Point defects in crystals that contain nickel: calculated distance to the site's neighbours and change in volume per atom

For 16 point defects in crystals that contain nickel we calculated the distance to the site's neighbours and change in volume per atom with EAM, using LAMMPS. The results are collected in the table below.

| crystal | crystal structure | defect | mean distance to neighbours (Å) | change in volume (%) |
|---|---|---|---|---|
| Fe3Co2Ni | P4/mmm | Cu-doped, cell of 24 atoms | 2.48 | 0.52 |
| Ni | hcp | 2.78% Cu | 2.50 | 0.44 |
| FeNi3 | I4/mmm | 20% Cu | 2.52 | 0.08 |
| ZrNi2 | cubic Laves | Ag-doped, cell of 24 atoms | 2.52 | 3.27 |
| FeNi | C2 | 5.56% Co | 2.52 | −0.20 |
| FeNi2 | I4/mmm | Pt-doped, cell of 27 atoms | 2.53 | −0.13 |
| FeCo4Ni4 | I4/mmm | Pd-doped, cell of 27 atoms | 2.55 | 1.59 |
| Co3Ni3Pt2 | P-4m2 | 16.7% Cu, +0.8% biaxial strain in the (001) plane | 2.55 | 0.14 |
| Fe3Ni5PdPt3 | Pmmm | 10% Cu | 2.55 | 0.46 |
| Ni3Pt | R-3m | 4.17% Pd | 2.56 | 1.11 |
| FeCo2Ni | Cmmm | 12.5% Al | 2.56 | 1.21 |
| Fe6NiPt | Fm-3m | Cu-doped, cell of 32 atoms | 2.56 | 0.30 |
| Ni2Pd | CdI2 type | 25% Co | 2.58 | −3.11 |
| FeNiPdPt | Pmmm | 12.5% Co | 2.60 | −0.65 |
| Ti3Ni4 | R-3 | 6.25% Pt | 2.69 | 0.56 |
| NiPd | C2/m | 8.33% Ag | 2.70 | 2.06 |

Of the crystals listed, Ag-doped ZrNi2 has the largest change in volume per atom (3.27 %) and Ni2Pd with 25% Co has the smallest change in volume per atom (−3.11 %). There is no clear connection here between change in volume per atom and distance to the site's neighbours.